**Overview of the calculated electron affinity, ionisation energy and band gap of films that contain silicon**

Listed below are the electron affinity, ionisation energy and band gap of 11 films that contain silicon, as calculated with PBE0@PBE in GPAW 26.7.0. The geometries used here had been obtained beforehand by relaxation with PBEsol.

```
crystal        crystal structure                    film  electron affinity (eV)  ionisation energy (eV)  band gap (eV)
SiC(10-10)              wurtzite         8.0 Å, H-capped                   1.350                    5.96            4.6
Si3Ge2(001)                 C2/m         5.3 Å, H-capped                   2.400                    6.04            3.6
Si2Ge3Sn(100)              I-4m2         4.0 Å, H-capped                   2.555                    5.41            2.9
SiGe(110)            zinc blende         7.9 Å, H-capped                   2.765                    5.26            2.5
Si3Ge(001)                  P2/m         6.7 Å, H-capped                   2.939                    5.33            2.4
SiGeN2O(100)                   –  10 Å, N at the surface                   2.988                    8.13            5.1
Si5Se2O8(001)                  –  9 Å, Se at the surface                   3.289                    7.62            4.3
SiS2(110)                  I-42d                   9.5 Å                   3.578                    7.86            4.3
Si3N4(0001)               P6_3/m                   4.4 Å                   3.719                    7.13            3.4
SiO2(0001)                P3_121                   9.1 Å                   3.738                   10.14            6.4
HfSiO4(010)                 Cmmm                   9.8 Å                   4.813                    8.51            3.7
```

Crystals with a higher ionisation energy tend to have a larger electron affinity as well. The tendency does not hold for SiC(10-10) and SiGe(110). With an ionisation energy of 5.96 eV, SiC(10-10) exceeds SiGe(110) (5.26 eV), but its electron affinity, 1.350 eV, is smaller than that of SiGe(110), 2.765 eV. Likewise, the ionisation energy of Si3Ge2(001) is higher than that of Si3Ge(001) (6.04 eV compared with 5.33 eV), whereas its electron affinity is smaller (2.400 eV against 2.939 eV). The 4 crystals that contain oxygen have a mean electron affinity of 3.707 eV, compared with 2.758 eV for the remaining crystals. The largest electron affinity in the table is found for HfSiO4(010) (4.813 eV), and the smallest electron affinity for SiC(10-10) (1.350 eV).